This table holds calculated effective electron mass and formation energy for 19 crystals of space group P1. The method was PBE, run in Quantum ESPRESSO 7.5. The column of mean atomic mass is not output of the calculations. It is taken from the formula.

\begin{tabular}{lrrr}
\hline
crystal & electron mass (mₑ) & formation energy (eV/atom) & mean atomic mass (u) \\
\hline
ScAl5WO12 & 3.237 & -2.765 & 29.2 \\
Al5InWO12 & 2.974 & -2.479 & 32.9 \\
TiSi2GeN4O2 & 1.990 & -1.369 & 26.5 \\
NbVZnCdO7 & 1.819 & -2.079 & 39.4 \\
BaSrLi2B6S12 & 1.708 & -0.928 & 31.3 \\
LaYTa2O8 & 1.259 & -3.119 & 59.8 \\
GaInP6O18 & 0.635 & -2.059 & 25.3 \\
Na2Li2B2O5 & 0.595 & -2.171 & 14.7 \\
ZnBe10CdO12 & 0.584 & -2.358 & 19.2 \\
Al4B2P5N & 0.472 & -0.497 & 24.9 \\
Na2BiSbO4 & 0.471 & -1.405 & 55.1 \\
MgZn3Si4N8 & 0.334 & -0.886 & 27.8 \\
Al5GaIn2O12 & 0.316 & -2.428 & 31.3 \\
ScAl2InN4 & 0.298 & -1.027 & 33.7 \\
Mg4SiGe2SnN8 & 0.259 & -0.664 & 31.3 \\
AlGa5In2O12 & 0.228 & -1.880 & 39.9 \\
Mg3ZnGe2Sn2N8 & 0.169 & -0.345 & 39.6 \\
MgZnGeSnN4 & 0.149 & -0.244 & 42.1 \\
YScIn2N4 & 0.121 & -0.716 & 52.4 \\
\hline
\end{tabular}

- The formation energy tends to fall as the effective electron mass rises. It is mostly lower where the effective electron mass is larger.
- BaSrLi2B6S12 is an exception. Its effective electron mass is larger than that of Al5GaIn2O12, 1.708 mₑ against 0.316 mₑ. Yet its formation energy is higher, -0.928 eV/atom against -2.428 eV/atom.
- The effective electron mass ranges from 0.121 mₑ for YScIn2N4 to 3.237 mₑ for ScAl5WO12.